Here you'll find 8 crystals of space group I4/mmm that contain nitrogen. For each, the Debye temperature, elastic constant C44, linear thermal expansion coefficient at 300 K and lattice parameter c were calculated with PBEsol in VASP 6.6.1.

| crystal | elastic Debye temperature (K) | C44 (GPa) | linear thermal expansion at 300 K (×10⁻⁶/K) | c (Å) |
|---|---|---|---|---|
| Sc3AlN4 | 930.3 | 180 | 11.36 | 8.705 |
| Sc3GaN4 | 803.4 | 160 | 11.68 | 8.803 |
| Sc3InN4 | 732.6 | 150 | 8.68 | 9.069 |
| Sc2AlN3 | 943.6 | 183 | 10.53 | 12.972 |
| Hf2TiN3 | 581.2 | 130 | 5.96 | 13.263 |
| Zr2TiN3 | 731.1 | 130 | 6.57 | 13.363 |
| Zr2HfCN2 | 635.7 | 154 | 5.72 | 13.763 |
| YSc2N3 | 771.5 | 146 | 9.53 | 13.793 |

Sc3GaN4 comes out on top for linear thermal expansion coefficient at 300 K with 11.68 ×10⁻⁶/K, while Zr2HfCN2 sits at the bottom with 5.72 ×10⁻⁶/K. There is a general tendency here: the linear thermal expansion coefficient at 300 K is mostly larger where the Debye temperature is higher.

Not every pair fits. The Debye temperature of Sc2AlN3 is higher than that of Sc3GaN4 (943.6 K against 803.4 K), and still the linear thermal expansion coefficient at 300 K of Sc2AlN3 is smaller (10.53 ×10⁻⁶/K against 11.68 ×10⁻⁶/K). Going down a group, as in Sc3AlN4 11.36 ×10⁻⁶/K, Sc3GaN4 11.68 ×10⁻⁶/K, Sc3InN4 8.68 ×10⁻⁶/K, the linear thermal expansion coefficient at 300 K doesn't change in one direction throughout.